I used CP2K with PBEsol to calculate the lattice parameters a of 14 crystals of space group P6_3/mmc that contain silicon. The table collects the results. No calculation was needed for the mean atomic mass, since the formula fixes it.

| crystal | mean atomic mass (u) | a (Å) |
|---|---|---|
| Pt2Si | 139 | 4.0900 |
| IrSiGe | 98 | 4.3350 |
| CoPtSi | 94 | 3.9573 |
| Pd2Si | 80 | 4.1750 |
| Ru2Si | 77 | 4.1472 |
| SiSn | 73 | 4.2892 |
| CoPdSi | 64 | 3.9621 |
| Ti3SiGe2 | 53 | 3.5394 |
| SiGe | 50 | 3.9535 |
| Co2Si | 49 | 3.8455 |
| Ni2Si | 48 | 3.8800 |
| Ti3SiC2 | 33 | 3.0465 |
| Ti3SiB2 | 32 | 3.1212 |
| Si | 28 | 3.8388 |

The lattice parameter a ranges from 3.0465 Å for Ti3SiC2 to 4.3350 Å for IrSiGe. Crystals with a larger lattice parameter a mostly have a higher mean atomic mass as well. One deviation concerns SiSn and Pt2Si: with 4.2892 Å against 4.0900 Å, SiSn has the larger lattice parameter a, yet its mean atomic mass, 73 u, is lower than the 139 u of Pt2Si.